Calculated cohesive energies for crystals of three elements

Using VASP at the Hartree-Fock level, we computed the cohesive energies of 9 crystals of three elements. The table collects these results. The crystal structures had been relaxed with HSE06+D3 before these calculations. Unlike the other values, the mean atomic mass needs no calculation beyond the formula.

```
crystal  structure  mean atomic mass (u)  cohesive energy (eV/atom)
InBiTe3        R3m                141.32                       0.78
InBiSe3        R3m                112.14                       1.16
InBiS3         R3m                 84.00                       1.40
SiSeS         P2/m                 46.37                       1.94
PNF2        Cmc2_1                 20.74                       2.61
AgCN          P6mm                 44.63                       2.65
AuCN          P6mm                 74.33                       2.77
AuCN           R3m                 74.33                       2.80
CuCN          P6mm                 29.85                       2.92
```

Crystals with a higher cohesive energy mostly have a lower mean atomic mass, although this is a tendency rather than a strict rule. A counterexample is found in AuCN (R3m) and PNF2: 2.80 eV/atom against 2.61 eV/atom in cohesive energy, so AuCN (R3m) has the higher cohesive energy, but 74.33 u against 20.74 u in mean atomic mass, so its mean atomic mass is higher. Consider InBiS3 1.40 eV/atom, InBiSe3 1.16 eV/atom, InBiTe3 0.78 eV/atom. Only one element changes, down a group, and the cohesive energy goes down at every step.